## Calculated bulk modulus and elastic constant C33 of crystals of space group I-4m2

Values of bulk modulus and elastic constant C33 are given for 8 crystals of space group I-4m2. All were obtained from PBEsol+D3(BJ) calculations performed with SIESTA.

| crystal | bulk modulus (GPa) | C33 (GPa) |
|---|---|---|
| Al5As2P3 | 83 | 119.86 |
| Zn4CdSe3S2 | 74 | 99.93 |
| Zn5Te2S3 | 67 | 81.24 |
| Cd4HgSe5 | 57 | 65.79 |
| MgCd4Se5 | 56 | 64.30 |
| Mg4CdSe3S2 | 54 | 59.81 |
| Zn2HgTe2Se | 53 | 65.14 |
| Mg2HgTe2Se | 44 | 43.79 |

Where the elastic constant C33 is higher, the bulk modulus is mostly higher too. Zn2HgTe2Se departs from this tendency: its elastic constant C33 is higher than that of MgCd4Se5 (65.14 GPa against 64.30 GPa), yet its bulk modulus is lower (53 GPa against 56 GPa). The bulk modulus is highest for Al5As2P3, at 83 GPa, and lowest for Mg2HgTe2Se, at 44 GPa. Some of the crystals considered exist only on paper, and calculations of this type do not show whether all of them can be produced.